### Computed net spin moment per atom and degree of spin polarisation near the Fermi level of selected crystals of space group P4/mmm

The table below gives the net spin moment per atom and degree of spin polarisation near the Fermi level of 12 crystals of space group P4/mmm, all calculated with PBEsol in FLEUR MaX-R8.1. All structures used here had first been relaxed with PBE.

\begin{tabular}{lrr}
\hline
crystal & net moment per atom (μB) & degree of spin polarisation (\%) \\
\hline
Fe6CoPt & 2.30 & 42 \\
Mn6GePb & 1.76 & 26 \\
Mn6ZnGe & 1.26 & 40 \\
NbCr3N4 & 0.94 & 44 \\
MnCd2Cu & 0.94 & 51 \\
Fe2Ni5Cu3 & 0.79 & 57 \\
Ga2Fe & 0.59 & 43 \\
FeAuPd6 & 0.59 & 28 \\
MnAl2Ag & 0.50 & 15 \\
CoCu2Ag & 0.42 & 68 \\
HfVN2 & 0.32 & 45 \\
NbVN2 & 0.19 & 22 \\
\hline
\end{tabular}

The degree of spin polarisation near the Fermi level and the net spin moment per atom show no clear relation in this table. Of the crystals listed, Fe6CoPt has the largest net spin moment per atom, at 2.30 μB, and NbVN2 the smallest, at 0.19 μB.